The table lists the density of states near the Fermi level and net spin moment per atom of 9 crystals that contain ruthenium, calculated with RPBE in VASP. These calculations start from structures relaxed with another method, PBEsol. Unlike the other columns, the mean atomic mass comes directly from the formula, not from the calculations.

| crystal | DOS within 0.2 eV of the Fermi level (states/eV per atom) | mean atomic mass (u) | net moment per atom (μB) |
|---|---|---|---|
| SrRu2PbO6 (I-42m) | 0.493 | 59.30 | 0.34 |
| CoRu (R-3m) | 1.306 | 80.00 | 0.53 |
| CaRu2PbO6 (I-42m) | 0.615 | 54.54 | 0.29 |
| CoRu (Pm) | 1.338 | 80.00 | 0.46 |
| BaRu2PbO6 (I-42m) | 0.443 | 64.27 | 0.35 |
| FeRuAs2O6 (R3m) | 0.654 | 40.28 | 0.47 |
| FeRuBi2O6 (R3) | 0.652 | 67.09 | 0.39 |
| CoRu (CsCl type) | 1.630 | 80.00 | 0.81 |
| FeRuSb2O6 (R3) | 0.642 | 49.64 | 0.38 |

In this table, net spin moment per atom and density of states near the Fermi level tend to rise together. The tendency does not hold for BaRu2PbO6 and CaRu2PbO6. With 0.35 μB against 0.29 μB, BaRu2PbO6 leads in net spin moment per atom, while its density of states near the Fermi level of 0.443 states/eV per atom is lower than the 0.615 states/eV per atom of CaRu2PbO6. The 6 crystals that contain oxygen have a mean net spin moment per atom of 0.37 μB, the others a mean of 0.60 μB. Down one group, with everything else unchanged, the net spin moment per atom rises throughout: CaRu2PbO6 0.29 μB, SrRu2PbO6 0.34 μB, BaRu2PbO6 0.35 μB.